### Calculated lattice parameter c and band gap of crystals of space group I4mm that contain selenium

Below are 7 crystals of space group I4mm that contain selenium with their lattice parameter c and band gap. All values were calculated with r2SCAN using the unnamed code.

```
crystal          c (Å)  band gap (eV)
Zr3HfSi4Se2S2  17.2526            0.0
ZrHf3Si4Se2S2  17.2314            0.0
Y4Cu4SeS3O4    16.8829            1.9
Th4SeS3O4      13.7048            1.5
Y4Cu4Se3SO4    17.2672            1.8
Th4Se3SO4      14.0168            1.3
TaVSe5         11.7249            0.0
```

Zr3HfSi4Se2S2 (lattice parameter c 17.2526 Å) and Y4Cu4Se3SO4 (lattice parameter c 17.2672 Å) are close in lattice parameter c but differ clearly in band gap, 0.0 eV against 1.8 eV. Knowing the lattice parameter c of a crystal in this table says little about its band gap. The 4 crystals that contain oxygen have a mean band gap of 1.6 eV, the others one of 0.0 eV.